# Formation energies of selected crystals of space group C2/m that contain oxygen

Below are 11 crystals of space group C2/m that contain oxygen with their formation energies. The values come from AM05 calculations in SIESTA 5.4.2. The mean atomic mass column is obtained from the formula, not from the calculations.

<table>
<tr><th>crystal</th><th>mean atomic mass (u)</th><th>formation energy (eV/atom)</th></tr>
<tr><td>Hf5C5O2</td><td>82.0</td><td>-1.319</td></tr>
<tr><td>Hf5P5O2</td><td>89.9</td><td>-1.593</td></tr>
<tr><td>Li3Zn2SbO6</td><td>30.8</td><td>-1.714</td></tr>
<tr><td>AlInO3</td><td>38.0</td><td>-2.186</td></tr>
<tr><td>LaNbSn2O6</td><td>56.5</td><td>-2.250</td></tr>
<tr><td>Hf5N5O2</td><td>82.9</td><td>-2.329</td></tr>
<tr><td>YSc2Cu3O6</td><td>38.8</td><td>-2.370</td></tr>
<tr><td>AlGaO3</td><td>28.9</td><td>-2.459</td></tr>
<tr><td>LaTaO4</td><td>64.0</td><td>-3.190</td></tr>
<tr><td>ScTaO4</td><td>48.3</td><td>-3.262</td></tr>
<tr><td>Y2Hf2O7</td><td>58.8</td><td>-3.565</td></tr>
</table>

Of all the entries, Hf5C5O2 has the highest formation energy, at -1.319 eV/atom. The lowest is that of Y2Hf2O7, at -3.565 eV/atom. No consistent trend connects the mean atomic mass with the formation energy in the table. With almost equal mean atomic masses, 82.0 u for Hf5C5O2 and 82.9 u for Hf5N5O2, the two still differ clearly in formation energy (-1.319 eV/atom, -2.329 eV/atom).